This table gathers calculated ionisation energy, electron affinity and minimum direct gap for 18 films that contain zinc. The calculations were done in VASP with r2SCAN. The crystal structures had been relaxed with PBE before these calculations.

```
crystal            crystal structure                     film  ionisation energy (eV)  electron affinity (eV)  minimum direct gap (eV)
ZnGeAs2(110)                   I-42d                   10.2 Å                     5.2                   4.589                     0.88
ZnSnO3(100)                     C2/m                   12.6 Å                     6.4                   5.290                     1.15
ZnAs(001)                       Pbca                    7.6 Å                     5.0                   3.833                     1.26
ZnSiN2(11-20)                    R3m                    9.3 Å                     5.6                   4.121                     1.45
BaZnPF(100)                   P4/nmm                    4.2 Å                     4.2                   2.679                     1.53
Mg5Zn2O7(110)                      –  10 Å, Zn at the surface                     5.8                   4.256                     1.65
ZnO(10-10)                  wurtzite                    5.7 Å                     6.1                   4.394                     1.67
Zn2Hg3Te4Se(010)                  Cm                    4.5 Å                     5.5                   3.659                     1.84
ZnTe(110)                zinc blende                   19.7 Å                     5.4                   3.510                     1.92
ZnSe(110)                zinc blende                   16.2 Å                     6.0                   3.952                     2.05
Zn4SeS3(10-10)                     –  13 Å, Se at the surface                     5.8                   3.623                     2.19
Zn4CdSe5(11-20)                  R3m                    6.2 Å                     6.0                   3.782                     2.20
Mg3Zn3Se5S(010)                   Cm                   18.5 Å                     6.3                   3.803                     2.50
Zn2SeS(11-20)                    R3m                    7.9 Å                     6.2                   3.597                     2.60
Ca2Zn2SeS3(11-20)               P3m1                   10.4 Å                     5.3                   2.529                     2.74
ZnS(110)                 zinc blende                    9.6 Å                     6.3                   3.493                     2.85
MgZnSeS(11-20)                  P3m1                    8.1 Å                     6.4                   3.276                     3.13
MgZn4S5(11-20)                     –    8 Å, S at the surface                     6.5                   3.280                     3.17
```

On the whole, the minimum direct gap goes down as the electron affinity goes up: where the electron affinity is larger, the minimum direct gap tends to be smaller. Not every pair fits. Mg3Zn3Se5S(010) has an electron affinity of 3.803 eV and BaZnPF(100) one of 2.679 eV, so the electron affinity of Mg3Zn3Se5S(010) is larger, but the minimum direct gap of Mg3Zn3Se5S(010) is larger: 2.50 eV, compared with 1.53 eV for BaZnPF(100). The 3 crystals that contain oxygen have a mean electron affinity of 4.647 eV, the others one of 3.582 eV.